For 10 crystals that contain oxygen we have calculated the density and mean nearest-neighbour distance with PET-OMat-S, using UPET 0.3.1, and the results are collected in the following table. One column stands apart: the mean atomic mass is fixed by the formula and is not a result of the calculations.

```json
[
  {"crystal": "VPb2SbO6 (Pmm2)", "density (g/cm³)": 8.41, "mean nearest-neighbour distance (Å)": 2.0966, "mean atomic mass (u)": 68},
  {"crystal": "Li4TaIr3O8 (R-3m)", "density (g/cm³)": 9.43, "mean nearest-neighbour distance (Å)": 2.1003, "mean atomic mass (u)": 57},
  {"crystal": "Ta3NbO10 (Pmm2)", "density (g/cm³)": 7.34, "mean nearest-neighbour distance (Å)": 1.9427, "mean atomic mass (u)": 57},
  {"crystal": "SnO2 (I4_1/amd)", "density (g/cm³)": 5.87, "mean nearest-neighbour distance (Å)": 2.0866, "mean atomic mass (u)": 50},
  {"crystal": "Zn2CdO3 (Cm)", "density (g/cm³)": 5.82, "mean nearest-neighbour distance (Å)": 2.0309, "mean atomic mass (u)": 49},
  {"crystal": "NbAlSn2O6 (P4/mmm)", "density (g/cm³)": 6.05, "mean nearest-neighbour distance (Å)": 2.0856, "mean atomic mass (u)": 45},
  {"crystal": "ScAlIn2O6 (R3)", "density (g/cm³)": 5.65, "mean nearest-neighbour distance (Å)": 2.0067, "mean atomic mass (u)": 40},
  {"crystal": "Ga2CuO4 (spinel)", "density (g/cm³)": 5.89, "mean nearest-neighbour distance (Å)": 2.0026, "mean atomic mass (u)": 38},
  {"crystal": "Na4SiGeO6 (Cm)", "density (g/cm³)": 2.88, "mean nearest-neighbour distance (Å)": 1.8960, "mean atomic mass (u)": 24},
  {"crystal": "NaLiCl2O8 (Amm2)", "density (g/cm³)": 2.31, "mean nearest-neighbour distance (Å)": 1.5953, "mean atomic mass (u)": 19}
]
```

The mean nearest-neighbour distance spans a range from 1.5953 Å for NaLiCl2O8 up to 2.1003 Å for Li4TaIr3O8. Crystals with a higher mean atomic mass tend to have a larger mean nearest-neighbour distance as well, though the rule is not without exceptions. The tendency does not hold for Ta3NbO10 and NbAlSn2O6. Here the crystal with the higher mean atomic mass, Ta3NbO10 (57 u against 45 u), has the smaller mean nearest-neighbour distance: 1.9427 Å against 2.0856 Å.

Whether all of these crystals can be made is not something a calculation of this kind can show, and some are known only on paper.